## Calculated lattice parameter a and band gap of crystals of space group P-4m2 that contain tellurium

For 18 crystals of space group P-4m2 that contain tellurium, the table gives the lattice parameter a and band gap. These are calculated values, obtained with PBEsol in the unnamed plane-wave code.

| crystal | a (Å) | band gap (eV) |
|---|---|---|
| Mg3CdTe4 | 4.5687 | 1.82 |
| ZnBeTe2 | 4.1154 | 1.62 |
| MgZnTe2 | 4.3998 | 1.53 |
| MgCdTe2 | 4.5800 | 1.43 |
| Zn6Te5Se | 4.2471 | 1.11 |
| MnZnTe2 | 4.2807 | 1.09 |
| Zn4Te3Se | 4.2231 | 1.07 |
| Zn6Te4SeS | 4.1695 | 1.03 |
| Zn3CdTe4 | 4.3550 | 1.01 |
| ZnCdTe2 | 4.4254 | 0.83 |
| Cd4Te3Se | 4.5259 | 0.52 |
| CdPbTe2 | 4.7490 | 0.50 |
| HfTiTe4 | 4.8404 | 0.00 |
| ZnFeTe2 | 4.2241 | 0.00 |
| InCuTe2 | 4.3825 | 0.00 |
| Ni2TeSe | 3.9021 | 0.00 |
| CdHg3Te4 | 4.6179 | 0.00 |
| Hg4Te3Se | 4.5483 | 0.00 |

In this table, the band gap and the lattice parameter a show no clear relation to each other. Of all the crystals in the table, HfTiTe4 has the largest lattice parameter a, 4.8404 Å, and Ni2TeSe the smallest, 3.9021 Å. Of the crystals in the table, 9 contain zinc. Their mean lattice parameter a is 4.2711 Å, while that of the others is 4.5239 Å.